This brief covers 6 films with (110) faces. Their work function and surface energy were calculated with RPBE, run in SIESTA.

```
crystal      crystal structure    film  work function (eV)  surface energy (J/m²)
KNaAu2(110)             P4/mmm   8.0 Å                 2.9                  0.256
SrHg(110)            CsCl type   8.5 Å                 1.0                  0.713
AgAu(110)               P4/mmm  10.3 Å                 4.2                  0.874
BSb(110)           zinc blende   5.5 Å                 4.9                  1.075
CrAu4(110)                I4/m   9.2 Å                 4.5                  1.103
WMoSi4(110)               C2/m   8.9 Å                 4.8                  2.094
```

The work function of BSb(110) is the largest in the table, at 4.9 eV, and that of SrHg(110) the smallest, at 1.0 eV. On the whole, the surface energy rises with the work function. Compare KNaAu2(110) with SrHg(110): the work function is 2.9 eV against 1.0 eV, so larger for KNaAu2(110), while the surface energy of KNaAu2(110) is lower, 0.256 J/m² against 0.713 J/m².